Calculated values of formation energy, mean nearest-neighbour distance and density of states near the Fermi level follow for 8 crystals of space group P2/m. Method: PBE+D3(BJ). Program: VASP.

| crystal | formation energy (eV/atom) | mean nearest-neighbour distance (Å) | DOS within 0.2 eV of the Fermi level (states/eV per atom) |
|---|---|---|---|
| TaSnTe4 | -0.21 | 2.819 | 0.42 |
| NbSbSe4 | -0.49 | 2.625 | 0.22 |
| NbSnSe4 | -0.53 | 2.624 | 0.47 |
| NbInP2I2 | -0.13 | 2.610 | 0.53 |
| TaSnSe2S2 | -0.67 | 2.553 | 0.39 |
| TaAlSe4 | -0.70 | 2.545 | 0.23 |
| TiMoS4 | -1.04 | 2.404 | 0.54 |
| LaVS4 | -1.24 | 2.370 | 0.67 |

The formation energy of NbInP2I2 is the highest in the set (-0.13 eV/atom). The formation energy of LaVS4 is the lowest (-1.24 eV/atom). Crystals with a higher formation energy mostly have a larger mean nearest-neighbour distance as well.

The trend fails for NbInP2I2 and NbSbSe4. Of the two, NbInP2I2 has the higher formation energy, at -0.13 eV/atom against -0.49 eV/atom. Yet its mean nearest-neighbour distance of 2.610 Å is smaller than the 2.625 Å of NbSbSe4. Grouped by whether they contain sulfur: mean formation energy is -0.98 eV/atom for the 3 that do and -0.41 eV/atom for those that do not.